For 9 crystals that contain nitrogen, the table gives the minimum direct gaps. These are calculated values, obtained with r2SCAN in Quantum ESPRESSO 7.5. The crystal structures used here had been relaxed beforehand with PBE+D3(BJ). Unlike the other columns, the mean atomic mass needs no calculation of this kind, since the formula alone fixes it.

```
crystal    structure  mean atomic mass (u)  minimum direct gap (eV)
NaH2N       P4_2/ncm                  9.75                      3.0
AlB7N8          Amm2                 13.42                      3.4
KH2N        P4_2/ncm                 13.78                      3.0
ScB7N8          Amm2                 14.54                      2.0
AlBN2          P-3m1                 16.45                      2.7
B2PN            Cmm2                 16.65                      1.2
B2PN           P-6m2                 16.65                      0.7
ZrNCl           Pmmn                 46.89                      2.3
HfTiN2Cl2       Pmm2                 54.21                      1.3
```

- The minimum direct gap is largest for AlB7N8, at 3.4 eV, and smallest for B2PN (P-6m2), at 0.7 eV.
- The minimum direct gap and the mean atomic mass tend to move in opposite directions: crystals with a larger minimum direct gap usually have a lower mean atomic mass.
- HfTiN2Cl2 and B2PN (P-6m2) go against the tendency. Although the minimum direct gap of HfTiN2Cl2 is larger (1.3 eV versus 0.7 eV), its mean atomic mass is higher than that of B2PN (P-6m2) (54.21 u versus 16.65 u).